Results for crystals that contain oxygen: mean nearest-neighbour distance, density and band gap

Listed in the table are the mean nearest-neighbour distance, density and band gap of 15 crystals that contain oxygen, computed with PBE+D3 using the Quantum ESPRESSO 7.5 code. Unlike the other columns, the mean atomic mass needs no calculation of this kind, since it is fixed by the formula.

\begin{tabular}{lrrrrr}
\hline
crystal & structure & mean nearest-neighbour distance (Å) & density (g/cm³) & mean atomic mass (u) & band gap (eV) \\
\hline
MgZn2CdO4 & I4/mmm & 2.14 & 6.38 & 41.43 & 0.000 \\
ZnCdO2 & P4/mmm & 2.28 & 7.32 & 52.45 & 0.000 \\
CdO & rock salt & 2.37 & 8.00 & 64.20 & 0.000 \\
Cu2O & Pn-3m & 1.85 & 6.14 & 47.70 & 0.560 \\
ZnO & zinc blende & 1.99 & 5.54 & 40.69 & 0.673 \\
ZnO & rock salt & 2.15 & 6.77 & 40.69 & 0.851 \\
KZnCO3F & P-6m2 & 1.69 & 3.38 & 26.21 & 1.265 \\
ZnIn2O4 & spinel & 2.08 & 6.58 & 51.29 & 1.297 \\
MgZnO2 & P4/mmm & 2.13 & 5.22 & 30.42 & 1.605 \\
MgIn2O4 & spinel & 2.08 & 5.80 & 45.42 & 1.943 \\
LaAl2BiO6 & I-42m & 2.03 & 7.55 & 49.78 & 2.583 \\
BiClO & P4/nmm & 2.58 & 7.55 & 86.81 & 2.620 \\
Mg3ZnO4 & P4/mmm & 2.11 & 4.41 & 25.29 & 2.623 \\
CdCO3 & R-3c & 1.50 & 4.84 & 34.48 & 2.704 \\
SiO2 & rutile & 1.77 & 4.19 & 20.03 & 5.301 \\
\hline
\end{tabular}

The mean atomic mass follows the density fairly well here. In most pairs of crystals, the one with the higher density also has the higher mean atomic mass. Look at ZnO (rock salt) and Cu2O to see that the rule is not strict: ZnO (rock salt) has a higher density (6.77 g/cm³ against 6.14 g/cm³), but a lower mean atomic mass (40.69 u against 47.70 u). Cu2O has the heavier atoms, yet it is less dense than ZnO (rock salt). The reason lies in the volume: an atom in Cu2O takes up 12.899 Å³, one in ZnO (rock salt) only 9.974 Å³. Since density is mean atomic mass over volume per atom, this difference in volume decides the comparison.